The table lists work function and density of states near the Fermi level for 18 films with (110) faces, all computed with r2SCAN in GPAW 26.7.0. The crystal structures used here were relaxed with PBEsol first.

| crystal | crystal structure | film | work function (eV) | DOS within 0.2 eV of the Fermi level (states/eV per atom) |
|---|---|---|---|---|
| InP(110) | – | 8 Å, In at the surface | 4.906 | 0.27 |
| Au(110) | bcc | 6.9 Å | 5.190 | 0.27 |
| PtSi(110) | – | 8 Å, Si at the surface | 4.843 | 0.33 |
| MgCu(110) | P4mm | 8.8 Å | 3.915 | 0.35 |
| WSi2(110) | I4/mmm | 11.4 Å | 4.263 | 0.39 |
| Li2GaPd(110) | F-43m | 12.8 Å | 3.752 | 0.41 |
| Li2GaIr(110) | F-43m | 8.4 Å | 3.640 | 0.41 |
| CoSi2(110) | – | 9 Å, Si at the surface | 4.960 | 0.53 |
| HfRu(110) | CsCl type | 6.8 Å | 4.470 | 0.58 |
| TiCoCu2(110) | P4mm | 4.3 Å | 4.525 | 0.60 |
| WMoSi2Ge2(110) | C2/m | 6.0 Å | 4.983 | 0.61 |
| TiAlCoRh(110) | P4mm | 4.2 Å | 4.640 | 0.74 |
| Mo(110) | bcc | 11.1 Å | 4.518 | 0.74 |
| YAuPb(110) | half-Heusler | 7.1 Å | 4.105 | 0.85 |
| Ca(110) | – | 10 Å, Ca at the surface | 2.888 | 1.23 |
| Ta(110) | bcc | 20.9 Å | 4.854 | 1.24 |
| Ti4CuAg(110) | P4/mmm | 4.1 Å | 3.931 | 1.56 |
| CuIr(110) | P4/mmm | 3.8 Å | 5.218 | 2.45 |

Here the density of states near the Fermi level and the work function look unrelated. Similar density of states near the Fermi level does not mean similar work function: Ca(110) and Ta(110) have 1.23 states/eV per atom and 1.24 states/eV per atom, but 2.888 eV and 4.854 eV. Averaged over the 4 crystals that contain copper, the density of states near the Fermi level is 1.24 states/eV per atom, against 0.61 states/eV per atom for the rest.